**Screening crystals of space group R3m by formation energy, elastic constant C12 and Young's modulus**

Here we give the formation energy, elastic constant C12 and Young's modulus for 13 crystals of space group R3m. These are calculated values, obtained with PBEsol in the unnamed code.

```
crystal        formation energy (eV/atom)  C12 (GPa)  Young's modulus (GPa)
Si9Ge5                             0.0147      47.28                    142
ZnTlAsSe                          -0.1825      38.17                     58
GaIn4P5                           -0.2273      45.14                     89
Ga7Sb2As2P3                       -0.2451      39.54                    102
NbWC                              -0.2635     145.06                    224
Cd3HgTe3S                         -0.3487      37.18                     38
ZnAlSbSe                          -0.3646      35.03                     71
Mg2BeCd2Te5                       -0.4970      30.42                     38
Al3GaCd4As4S4                     -0.5520      44.83                     75
Zn4CdTeSe4                        -0.5550      40.42                     60
Ca4In4Sb3As                       -0.5715      24.24                     61
Mg4Zn3CdTe8                       -0.5896      30.09                     41
HfAlCN                            -0.8871     130.23                    284
```

Averaged over the 4 crystals that contain tellurium, the Young's modulus is 44 GPa. For the remaining crystals the mean is 123 GPa. Sorting the table by Young's modulus shows the elastic constant C12 mostly increasing along with it. Compare Ca4In4Sb3As and Cd3HgTe3S. The Young's modulus of Ca4In4Sb3As (61 GPa) is higher than that of Cd3HgTe3S (38 GPa), but the elastic constant C12 of Ca4In4Sb3As (24.24 GPa) is lower than that of Cd3HgTe3S (37.18 GPa).